The table lists the net spin moments per atom of 17 crystals of space group R3, calculated with PBEsol in Quantum ESPRESSO 7.5. Structural relaxation was done separately, with PBE, prior to these calculations. The mean atomic mass is given for reference. It comes from the formula, not from the calculations.

| crystal | mean atomic mass (u) | net moment per atom (μB) |
|---|---|---|
| MnSnTe3 | 111.29 | 0.642 |
| Nb3CoAgMo3 | 91.67 | 0.173 |
| MnSnSe3 | 82.11 | 0.694 |
| FeRuBi2O6 | 67.09 | 0.386 |
| MnFeBi2O6 | 62.47 | 0.100 |
| Co3RuSi3Ge | 54.34 | 0.110 |
| BaHfFe2O6 | 52.35 | 0.000 |
| BaHfMn2O6 | 52.17 | 0.200 |
| Fe2RuBiO6 | 51.77 | 0.100 |
| CdCuSn2O6 | 50.94 | 0.100 |
| LaFe2SbO6 | 46.84 | 0.600 |
| MnCoSn2O6 | 44.73 | 0.799 |
| LaYCr2O6 | 42.78 | 0.000 |
| Li2NbOsO6 | 39.30 | 0.197 |
| TiCo3O6 | 32.07 | 0.297 |
| Ti2Ni2N3F3 | 31.21 | 0.000 |
| TiCr3O6 | 29.98 | 0.200 |

For these crystals, the net spin moment per atom is not a useful indicator of the mean atomic mass. The 4 crystals that contain tin have a mean net spin moment per atom of 0.559 μB. The others average 0.182 μB.